### Calculated minimum direct gap, energy above the bulk and mean nearest-neighbour distance for a set of sheets that contain tellurium

Below are r2SCAN+D3(BJ) values of minimum direct gap, energy above the bulk and mean nearest-neighbour distance for 7 sheets that contain tellurium, obtained with VASP 6.6.1.

\begin{tabular}{lrrrr}
\hline
crystal & form & minimum direct gap (eV) & energy above the bulk (J/m²) & mean nearest-neighbour distance (Å) \\
\hline
Sc2BiSbTe6 & single layer & 1.352 & 0.394 & 2.936 \\
CdPbTe2 & single layer & 1.244 & 0.257 & 2.881 \\
BiSb3Te6 & single layer & 1.070 & 0.302 & 3.015 \\
Mo4Te2SeS5 & 2 layers & 0.781 & 0.474 & 2.461 \\
GeSnBi4Te8 & single layer & 0.632 & 0.329 & 3.016 \\
HfTeS & single layer & 0.562 & 0.280 & 2.645 \\
InSbTe2Se & 2 layers & 0.488 & 0.356 & 2.924 \\
\hline
\end{tabular}

The mean nearest-neighbour distance ranges from 2.461 Å for Mo4Te2SeS5 to 3.016 Å for GeSnBi4Te8. Across the table, the mean nearest-neighbour distance gives little indication of the minimum direct gap. The mean nearest-neighbour distance barely separates Sc2BiSbTe6 (2.936 Å) from InSbTe2Se (2.924 Å), whereas the minimum direct gap does: 1.352 eV against 0.488 eV.